The maximum shift of a host atom and outward shift of the neighbours shown below were computed for 6 bismuth vacancies in crystals that contain tellurium using PBE+D3(BJ) in VASP.

| crystal | crystal structure | defect | max. shift of a host atom (Å) | mean outward shift of neighbours (Å) |
|---|---|---|---|---|
| BiSbTe2S | Cm | Bi vacancy (next to 3 S and 3 Te), cell of 29 atoms | 0.491 | 0.02 |
| BiSbTe3 | Cm | Bi vacancy (site 1 of 3), cell of 29 atoms | 0.454 | −0.02 |
| BiSbTe2 | P3m1 | Bi vacancy (site 2 of 3), cell of 35 atoms | 0.229 | −0.03 |
| Bi2Te3 | R-3m | Bi vacancy, +1% biaxial strain in the (0001) plane, cell of 34 atoms | 0.141 | −0.04 |
| SnBi2Sb2Te7 | P-3m1 | Bi vacancy, cell of 35 atoms | 0.182 | −0.08 |
| Bi2Te2Se | R3m | Bi vacancy (next to 6 Te), cell of 34 atoms | 0.156 | −0.10 |

On the whole, the maximum shift of a host atom is larger where the outward shift of the neighbours is larger, although the trend is not strict. Not every pair follows this pattern. Although the Bi vacancy in Bi2Te3 has a larger outward shift of the neighbours than the Bi vacancy in SnBi2Sb2Te7, −0.04 Å versus −0.08 Å, its maximum shift of a host atom of 0.141 Å is smaller than that of the Bi vacancy in SnBi2Sb2Te7, which is 0.182 Å. In terms of maximum shift of a host atom, the table spans from the Bi vacancy in Bi2Te3, at 0.141 Å, up to the Bi vacancy in BiSbTe2S, at 0.491 Å.